The table lists density and density of states near the Fermi level for 12 crystals of space group P4/mmm, calculated with LDA in CP2K. The mean atomic mass is not a result of the calculations, but follows directly from the chemical formula.

```
crystal   density (g/cm³)  DOS within 0.2 eV of the Fermi level (states/eV per atom)  mean atomic mass (u)
Ca2Ti2O5              4.1                                                       0.35                    28
ZrTiN2                6.6                                                       0.40                    42
HgGeF6                4.5                                                       0.10                    48
AlInP2                4.7                                                       0.50                    51
GaNi5P                8.6                                                       0.17                    56
ZnSnS2                5.4                                                       0.21                    62
ZnCu                  8.9                                                       0.24                    64
CoNiSn2              10.0                                                       0.67                    89
Cd4Se3S               7.0                                                       0.28                    90
In2SbP                6.7                                                       0.56                    96
ZnPbSeS               7.4                                                       0.20                    96
HgSnTeSe              8.3                                                       0.34                   131
```

In this table, mean atomic mass and density of states near the Fermi level show no clear relation to each other. Of the crystals in the table, 3 contain zinc. Their mean density of states near the Fermi level is 0.22 states/eV per atom, against 0.37 states/eV per atom for the others.